**Density, volume per atom and net spin moment per atom of crystals that contain silver: Calculated Values**

Calculated with rev-vdW-DF2 in VASP 6.6.1, the density, volume per atom and net spin moment per atom of 8 crystals that contain silver are collected in the table below.

<table>
<tr><th>crystal</th><th>structure</th><th>density (g/cm³)</th><th>volume per atom (Å³)</th><th>net moment per atom (μB)</th></tr>
<tr><td>AgAuReCl6</td><td>R3</td><td>5.7</td><td>22.88</td><td>0.3</td></tr>
<tr><td>CrAgP2Se6</td><td>C2</td><td>5.0</td><td>23.19</td><td>0.3</td></tr>
<tr><td>AgMoP2Se6</td><td>C2</td><td>5.2</td><td>23.75</td><td>0.3</td></tr>
<tr><td>Co3Ni2Ag</td><td>P-3m1</td><td>9.4</td><td>11.79</td><td>1.0</td></tr>
<tr><td>LiAgReI6</td><td>R3</td><td>6.0</td><td>32.54</td><td>0.3</td></tr>
<tr><td>Ag2ReCl6</td><td>R-3</td><td>5.0</td><td>22.76</td><td>0.3</td></tr>
<tr><td>FeAgH4</td><td>Cmmm</td><td>5.6</td><td>8.33</td><td>0.3</td></tr>
<tr><td>VAgP2Se6</td><td>C2</td><td>5.0</td><td>23.23</td><td>0.2</td></tr>
</table>

Where the net spin moment per atom is larger, the density is usually higher too. A mean density of 5.1 g/cm³ holds for the 3 crystals that contain selenium. The remaining ones average 6.3 g/cm³.